## Calculated density, volume per atom and formation energy of crystals that contain zirconium

The values below are calculated, not measured. They give the density, volume per atom and formation energy of 12 crystals that contain zirconium, from r2SCAN runs in VASP 6.6.1. The calculations do not give the mean atomic mass. We obtain it from the formula.

| crystal | density (g/cm³) | mean atomic mass (u) | volume per atom (Å³) | formation energy (eV/atom) |
|---|---|---|---|---|
| Zr2AlB6 (R-3m) | 5.16 | 30.48 | 9.8 | -0.6682 |
| ZrHfTi2N4 (Cmmm) | 8.10 | 52.68 | 10.8 | -1.9391 |
| ScZr3B2C4 (Amm2) | 5.38 | 38.83 | 12.0 | -0.7901 |
| ZrHfCN (P3m1) | 9.98 | 73.93 | 12.3 | -1.4182 |
| ZrTiO4 (Pmma) | 4.35 | 33.85 | 12.9 | -3.5382 |
| ZrTiTa4Si12 (P2) | 7.54 | 66.66 | 14.7 | -0.4761 |
| ZrHfTi2Si4Ge4 (C222) | 6.63 | 64.03 | 16.0 | -0.4356 |
| ZrRu2 (P6_3/mmc) | 9.91 | 97.79 | 16.4 | -0.4119 |
| ZrRe2 (P6_3/mmc) | 14.80 | 154.55 | 17.3 | -0.4294 |
| ZrHfSiGe (Pm) | 8.65 | 92.61 | 17.8 | -0.8441 |
| ScZrAl (P3m1) | 4.33 | 54.39 | 20.8 | -0.3722 |
| ZrHfSe2S2 (P1) | 4.23 | 81.96 | 32.2 | -1.3533 |

The volume per atom ranges from 9.8 Å³ for Zr2AlB6 to 32.2 Å³ for ZrHfSe2S2. Crystals with a larger volume per atom mostly have a higher mean atomic mass as well. There are exceptions. ZrHfCN and ScZrAl are a counterexample. With 20.8 Å³ against 12.3 Å³, ScZrAl has the larger volume per atom. But its mean atomic mass is lower: 54.39 u, against 73.93 u for ZrHfCN.

The calculations say nothing about whether each crystal can be made. Some of them exist only on paper.